Computed mean nearest-neighbour distance and surface energy for films with (11-20) faces

The table that follows reports the mean nearest-neighbour distance and surface energy of 16 films with (11-20) faces, each calculated with PET-OMat-S in UPET.

| crystal | crystal structure | film | mean nearest-neighbour distance (Å) | surface energy (J/m²) |
|---|---|---|---|---|
| CdPbTeSe(11-20) | R3m | 4.3 Å | 2.7235 | 0.09 |
| Ba2ScAsC(11-20) | P-6m2 | 8.3 Å | 2.7435 | 0.10 |
| MnNiTeSe(11-20) | P3m1 | 5.8 Å | 2.4207 | 0.20 |
| ScInSe3(11-20) | P6_3/mmc | 6.5 Å | 2.5808 | 0.34 |
| Li2CdSiGe2(11-20) | R3m | 4.3 Å | 2.5327 | 0.39 |
| AlSb(11-20) | wurtzite | 6.5 Å | 2.6730 | 0.50 |
| Ga2AsP(11-20) | R3m | 8.0 Å | 2.3889 | 0.61 |
| InAgAu3(11-20) | P3m1 | 6.9 Å | 2.7885 | 0.63 |
| SrBiSbO6(11-20) | P312 | 5.4 Å | 2.0276 | 0.89 |
| Al2GaCu2(11-20) | P3m1 | 6.2 Å | 2.4971 | 0.91 |
| MgBC(11-20) | P-6m2 | 7.1 Å | 1.8597 | 1.40 |
| FeCoSi4(11-20) | R-3m | 3.8 Å | 2.2967 | 1.55 |
| MoN(11-20) | P6_3/mmc | 4.2 Å | 2.0696 | 2.14 |
| NiCuRu2(11-20) | R-3m | 7.8 Å | 2.5016 | 2.26 |
| TiCrC2(11-20) | R-3m | 5.9 Å | 1.9515 | 2.47 |
| Hf2CrCN2(11-20) | P3m1 | 7.9 Å | 2.0513 | 2.55 |

The values of the surface energy span from 0.09 J/m², found for CdPbTeSe(11-20), to 2.55 J/m², found for Hf2CrCN2(11-20). As a rule, though not without exceptions, a larger mean nearest-neighbour distance goes along with a lower surface energy in this set. Compare InAgAu3(11-20) with MnNiTeSe(11-20). The mean nearest-neighbour distance is larger for InAgAu3(11-20) (2.7885 Å against 2.4207 Å), but the surface energy of InAgAu3(11-20) is higher (0.63 J/m² against 0.20 J/m²). With an almost equal mean nearest-neighbour distance, 2.5327 Å for Li2CdSiGe2(11-20) and 2.5016 Å for NiCuRu2(11-20), the two crystals still differ clearly in their surface energy: 0.39 J/m² against 2.26 J/m². Averaged over the 3 crystals that contain selenium, the surface energy is 0.21 J/m², compared with 1.26 J/m² for the remaining ones.